### Films that contain tungsten compared by mean nearest-neighbour distance and surface energy

Here we compare 12 films that contain tungsten. We calculate their mean nearest-neighbour distance and surface energy with MACE-MPA-0, using MACE 0.3.16.

```
crystal	crystal structure	film	mean nearest-neighbour distance (Å)	surface energy (J/m²)
Ni4W(001)	I4/m	7.1 Å	2.50	3.09
WO3(11-20)	P6/mmm	8.6 Å	1.92	1.38
TiTaWC3(11-20)	P3m1	4.6 Å	2.11	2.85
W3Si4Ge2(100)	C2/m	5.9 Å	2.47	1.95
TaWMo(11-20)	P3m1	11.3 Å	2.73	3.01
NbWSi4(100)	C2/m	16.1 Å	2.60	1.96
ZnWO4(001)	P2/c	10.0 Å	1.88	0.92
TaWN2(11-20)	P3m1	6.0 Å	1.98	1.07
TiW(100)	P2_1/m	5.5 Å	2.60	2.48
ReW4(0001)	R-3m	13.6 Å	2.66	3.65
WP2(010)	Cmc2_1	16.8 Å	2.28	1.20
W2Si3Ge(010)	Amm2	9.1 Å	2.56	1.73
```

Of all entries, ReW4(0001) shows the highest surface energy (3.65 J/m²), while ZnWO4(001) shows the lowest surface energy (0.92 J/m²). Where the mean nearest-neighbour distance is larger, the surface energy tends to be higher too. The tendency fails for W2Si3Ge(010) against TiTaWC3(11-20): the mean nearest-neighbour distance of W2Si3Ge(010) is larger (2.56 Å versus 2.11 Å), and still its surface energy is lower (1.73 J/m² versus 2.85 J/m²). A similar mean nearest-neighbour distance does not guarantee a similar surface energy: Ni4W(001) and W3Si4Ge2(100) give 2.50 Å and 2.47 Å, but 3.09 J/m² and 1.95 J/m².